**Calculated effective hole mass and minimum direct gap for crystals that contain tellurium**

This table covers 18 crystals that contain tellurium. Their effective hole mass and minimum direct gap were calculated in GPAW 26.7.0 at the GLLB-SC level. Geometries were relaxed with rev-vdW-DF2 before the runs reported here.

```
crystal      structure  hole mass (mₑ)  minimum direct gap (eV)
AlInTeSe          P3m1           0.359                    1.144
Mo4Te5Se3           Pm           1.455                    1.220
FeTe2C2N2         C2/m           1.384                    1.699
W3MoTe8          P-6m2           0.492                    1.181
Mo4Te7S             Cm           3.275                    1.084
W2Mo2Te7Se          Pm           0.537                    1.217
CdBi4Te7         P-3m1           0.196                    0.711
Ge4Te3S             Pm           0.123                    0.618
WMo3Te3Se5        P3m1           1.400                    0.758
ZnSnTe2            R3m           0.314                    0.902
Sn2BiSb3Te8         Cm           0.067                    0.395
PbBi2Sb2Te7       P3m1           0.086                    0.522
WMoTe2Se2        P-6m2           0.841                    1.038
GeBiSb3Te7        P3m1           0.053                    0.435
MoTeSe            C2/m           1.629                    1.330
Sn4TeSe2S           Pm           0.416                    1.222
ZnPbTe2           P3m1           0.741                    1.307
Sn2BiSb3Te8         Pm           0.071                    0.419
```

Of all entries, Mo4Te7S has the largest effective hole mass, at 3.275 mₑ, and GeBiSb3Te7 the smallest, at 0.053 mₑ. Crystals with a larger effective hole mass tend to have a larger minimum direct gap as well. Despite an effective hole mass of 3.275 mₑ, larger than the 0.741 mₑ of ZnPbTe2, Mo4Te7S has a minimum direct gap of 1.084 eV, which is smaller than the 1.307 eV of ZnPbTe2. WMo3Te3Se5 is another exception: its effective hole mass of 1.400 mₑ is larger than the 0.416 mₑ of Sn4TeSe2S, yet its minimum direct gap of 0.758 eV is smaller than the 1.222 eV of Sn4TeSe2S. Mean effective hole mass: 1.376 mₑ for the 7 crystals that contain molybdenum, 0.346 mₑ for the others. Compare FeTe2C2N2 and WMo3Te3Se5. Their effective hole masses are close, 1.384 mₑ and 1.400 mₑ, yet their minimum direct gaps are 1.699 eV and 0.758 eV. These results say nothing about whether each crystal can be made, and some are known only on paper.